This table collects the calculated outward shift of the neighbours and density of states near the Fermi level of 12 point defects in crystals that contain tantalum. GPAW serves for all calculations, which use PBE+D3(BJ).

| crystal | crystal structure | defect | mean outward shift of neighbours (Å) | DOS within 0.4 eV of the Fermi level (states/eV per atom) |
|---|---|---|---|---|
| TaMoSe3S | P3m1 | Se-on-S antisite, cell of 24 atoms | 0.03 | 0.359 |
| TaVSe4 | P-6m2 | V-on-Ta antisite, −0.8% biaxial strain in the (0001) plane, cell of 24 atoms | -0.05 | 0.540 |
| TaVW2Se8 | Pmm2 | W vacancy (site 1 of 2), cell of 23 atoms | -0.03 | 0.624 |
| TaWMo2S8 | P-6m2 | S-on-Mo antisite, cell of 36 atoms | 0.08 | 0.283 |
| TaMo3S8 | P-6m2 | Ta-on-Mo antisite (site 1 of 2), cell of 36 atoms | 0.03 | 0.254 |
| TaWMo2Se8 | Pmm2 | Mo vacancy (site 2 of 2), cell of 23 atoms | -0.04 | 0.614 |
| TaMoSeS3 | P3m1 | Mo vacancy, cell of 23 atoms | -0.01 | 0.629 |
| ZrTaS4 | P2/m | Ta-on-Zr antisite, cell of 24 atoms | -0.06 | 0.400 |
| Ta2Mo2Se7S | P3m1 | Mo vacancy (site 2 of 2), cell of 35 atoms | 0.00 | 0.615 |
| TaWSe4 | P-6m2 | Ta vacancy, cell of 23 atoms | 0.01 | 0.288 |
| TaWSe2S2 | P3m1 | Ta vacancy, cell of 23 atoms | 0.02 | 0.250 |
| TaWS4 | P-6m2 | S vacancy (next to 3 Ta), cell of 23 atoms | 0.14 | 0.253 |

The Mo vacancy in TaMoSeS3 has the highest density of states near the Fermi level in the table (0.629 states/eV per atom), and the Ta vacancy in TaWSe2S2 has the lowest density of states near the Fermi level (0.250 states/eV per atom). The outward shift of the neighbours and the density of states near the Fermi level run in opposite directions: where the outward shift of the neighbours is larger, the density of states near the Fermi level is usually lower.

The trend does not hold for the Mo vacancy in TaMoSeS3 and the Ta-on-Zr antisite in ZrTaS4. Although the outward shift of the neighbours of the Mo vacancy in TaMoSeS3 is larger (-0.01 Å against -0.06 Å), its density of states near the Fermi level is higher (0.629 states/eV per atom against 0.400 states/eV per atom). Averaged over the 8 crystals that contain selenium, the density of states near the Fermi level is 0.490 states/eV per atom. The other crystals give a mean of 0.297 states/eV per atom.